Band gap and formation energy calculated for crystals that contain lanthanum

We calculated the band gap and formation energy of 11 crystals that contain lanthanum with r2SCAN, using VASP 6.6.1, and collect the results in the table below.

```
crystal                    band gap (eV)  formation energy (eV/atom)
LaAlO3 (cubic perovskite)           4.02                       -3.68
LaLuSc2O6 (P-3m1)                   3.54                       -3.79
La2YSc3O9 (P4/mmm)                  3.10                       -3.59
La2O3 (P6/mmm)                      1.93                       -3.50
LaLu2YO6 (P4/mmm)                   1.48                       -3.26
La3Ti2N3O4 (I-4m2)                  1.41                       -2.83
LiLaSb2O7 (I-4m2)                   0.72                       -2.14
LaRh3B2 (P6/mmm)                    0.00                       -0.72
La6TiVO12 (P-62m)                   0.00                       -3.36
Th2LaCd3Ir3 (Amm2)                  0.00                       -0.67
La5Bi3 (P6_3/mcm)                   0.00                       -1.00
```

In general, the formation energy decreases as the band gap increases, so that a larger band gap mostly goes with a lower formation energy. This trend is not without exceptions. LiLaSb2O7 has a larger band gap than La6TiVO12 (0.72 eV against 0.00 eV), yet its formation energy is higher (-2.14 eV/atom against -3.36 eV/atom).

A mean formation energy of -3.27 eV/atom is found for the 8 crystals that contain oxygen, and one of -0.80 eV/atom for all others. Values of the formation energy span the interval between -3.79 eV/atom, found for LaLuSc2O6, and -0.67 eV/atom, found for Th2LaCd3Ir3.